Scope: 6 films with (100) faces. Quantities: ionisation energy, electron affinity and band gap. All were calculated with PW91 in VASP. The input structures had already been relaxed using PBE.

| crystal | crystal structure | film | ionisation energy (eV) | electron affinity (eV) | band gap (eV) |
|---|---|---|---|---|---|
| BiSbSe3(100) | Pnma | 17.4 Å | 5.4 | 4.44 | 0.94 |
| Pb5Te2Se3(100) | C2/m | 6.5 Å | 4.6 | 4.25 | 0.36 |
| LaTi2TaO8(100) | I-4m2 | 7.1 Å | 6.9 | 3.79 | 3.10 |
| HfO2(100) | Pca2_1 | 10.6 Å | 7.1 | 2.98 | 4.12 |
| MgSiN2(100) | Pna2_1 | 8.0 Å | 4.8 | 2.71 | 2.10 |
| Na3HF2(100) | C2/m | 10.0 Å | 4.5 | 1.04 | 3.51 |

The band gap of HfO2(100) is the largest in the set (4.12 eV). The band gap of Pb5Te2Se3(100) is the smallest (0.36 eV). In most cases, a larger electron affinity goes with a smaller band gap. Compare BiSbSe3(100) and Pb5Te2Se3(100). Electron affinity: 4.44 eV and 4.25 eV. Band gap: 0.94 eV and 0.36 eV. So BiSbSe3(100) has the larger electron affinity but the larger band gap.